### Table of volume per atom, formation energy and lattice parameter b for crystals of space group Pm that contain phosphorus

The table below lists the volume per atom, formation energy and lattice parameter b of 7 crystals of space group Pm that contain phosphorus, all calculated with PET-OMAD-S+D3(BJ) in UPET 0.3.1.

```
crystal,volume per atom (Å³),formation energy (eV/atom),b (Å)
ScNbP2Br2,21.5,-0.914,3.5503
Al3GaAs2P2,21.0,-0.399,3.9002
Al3GaSbAs2P,22.9,-0.268,4.0068
AlInAsP,23.4,-0.262,4.0402
Ga4In4AsP7,22.3,-0.238,3.9731
AlInSbP,26.1,-0.107,4.1763
In6SbAs4P,27.8,-0.094,4.2782
```

As a rough guide, the crystals whose lattice parameter b is larger are mostly also the ones whose volume per atom is larger. Compare Al3GaAs2P2 with ScNbP2Br2: the lattice parameter b is 3.9002 Å for Al3GaAs2P2 and 3.5503 Å for ScNbP2Br2, so Al3GaAs2P2 has the larger lattice parameter b. Even so, its volume per atom of 21.0 Å³ is smaller than the 21.5 Å³ of ScNbP2Br2. These calculations say nothing about whether every one of these crystals can be synthesised, and some exist only on paper.